Computed density and volume per atom for crystals that contain tantalum

Each of the 16 crystals that contain tantalum below is given with its density and volume per atom. These were calculated with PET-OMat-S in UPET.

```
crystal	density (g/cm³)	volume per atom (Å³)
ScTaO4 (P-4m2)	7.4	10.82
TaNbN2 (P-6m2)	11.6	10.84
TaNbN2 (Imm2)	11.4	11.04
ZrTa2C3 (I4/mmm)	11.5	11.75
SrMgTa2N4 (I-4m2)	9.0	12.16
KTaO3 (cubic perovskite)	6.8	13.06
Ta3SbN4O4 (Cm)	7.9	13.81
Ta2PtWSi4 (Pm)	11.7	15.14
TaGePbBiO6 (F-43m)	8.2	15.53
Ta2ZnSi (Pmmm)	11.9	15.86
TaPt3 (Pmmn)	20.0	15.87
MgTa11Si8 (P4/m)	11.7	15.90
Ta3Nb4W (Pmmm)	12.7	17.97
TaNbP2 (P-6)	7.7	18.21
Ta2Ge2BiSb (P4mm)	11.5	20.13
TaTe4 (P4/mcc)	7.7	29.99
```

No clear link between volume per atom and density appears in these data. Density depends on mean atomic mass and volume per atom. It is their ratio. In units of u and Å³, a factor of 1.6605 yields g/cm³. TaPt3 has the highest density in the table, 20.0 g/cm³. KTaO3 has the lowest density, 6.8 g/cm³.